Computed density and volume per atom: crystals of space group Imm2 that contain antimony

The table lists density and volume per atom for 12 crystals of space group Imm2 that contain antimony, calculated with rev-vdW-DF2 in CP2K 2026.2. Unlike the other columns, mean atomic mass needs no calculation beyond the formula.

| crystal | density (g/cm³) | mean atomic mass (u) | volume per atom (Å³) |
|---|---|---|---|
| GaIn2Sb3 | 5.4 | 110.77 | 34.328 |
| AlIn2Sb3 | 5.0 | 103.65 | 34.266 |
| AlIn4Sb4As | 5.1 | 104.82 | 33.862 |
| NbSbI4Cl4 | 4.4 | 86.41 | 32.977 |
| Ga2InSb3 | 5.3 | 103.26 | 32.173 |
| In3SbAs2 | 5.4 | 102.68 | 31.855 |
| In3SbAsP | 5.2 | 95.35 | 30.735 |
| InSbTe2Se | 6.3 | 114.15 | 30.173 |
| Al3Ga2Sb5 | 4.6 | 82.92 | 30.123 |
| Ga3SbAsP | 4.9 | 72.80 | 24.799 |
| Al3SbAsP | 3.5 | 51.43 | 24.611 |
| B2SbN | 4.3 | 39.35 | 15.355 |

The volume per atom is largest for GaIn2Sb3, at 34.328 Å³, and smallest for B2SbN, at 15.355 Å³. The mean atomic mass and the volume per atom tend to rise together: a higher mean atomic mass mostly comes with a larger volume per atom. InSbTe2Se does not fit this trend. Its mean atomic mass is higher than that of NbSbI4Cl4 (114.15 u against 86.41 u), yet its volume per atom is smaller (30.173 Å³ against 32.977 Å³). Averaged over the 7 crystals that contain indium, the volume per atom is 32.485 Å³. The remaining crystals average 25.573 Å³. Replacing one element by the next in its group raises the volume per atom at each step: Al3SbAsP 24.611 Å³, Ga3SbAsP 24.799 Å³, In3SbAsP 30.735 Å³.